## Yttrium vacancies in crystals that contain oxygen, with calculated defect formation energy and outward shift of the neighbours

The table below lists the defect formation energy and outward shift of the neighbours of 8 yttrium vacancies in crystals that contain oxygen, all calculated with MACE-MPA-0+D3(BJ) in MACE.

| crystal | crystal structure | defect | defect formation energy (eV) | mean outward shift of neighbours (Å) |
|---|---|---|---|---|
| Y2SiGeO7 | Cm | Y vacancy, cell of 32 atoms | 14.493 | 0.381 |
| Y2O3 | R-3c | Y vacancy, cell of 29 atoms | 3.467 | 0.296 |
| LaYAl2O6 | Imm2 | Y vacancy, cell of 39 atoms | 11.879 | 0.282 |
| YNbO4 | P2/c | Y vacancy, cell of 23 atoms | 13.254 | 0.267 |
| YTaO4 | P2/c | Y vacancy, cell of 23 atoms | 13.241 | 0.256 |
| YInO3 | R32 | Y vacancy, cell of 29 atoms | 12.965 | 0.234 |
| Y2TaNbO8 | C2 | Y vacancy (site 2 of 2), cell of 23 atoms | 13.331 | 0.226 |
| YAl3O6 | R3 | Y vacancy, cell of 39 atoms | 11.965 | 0.019 |

The outward shift of the neighbours is largest for the Y vacancy in Y2SiGeO7 and smallest for the Y vacancy in YAl3O6, with values of 0.381 Å and 0.019 Å respectively. Within this table, knowing the defect formation energy of a crystal gives little indication of its outward shift of the neighbours. With defect formation energies of 11.879 eV and 11.965 eV, the Y vacancy in LaYAl2O6 and the Y vacancy in YAl3O6 are nearly alike in this respect, but their outward shifts of the neighbours, 0.282 Å and 0.019 Å, are clearly apart.

Only neutral defects are treated, and the energies assume that atoms are exchanged with the pure elements.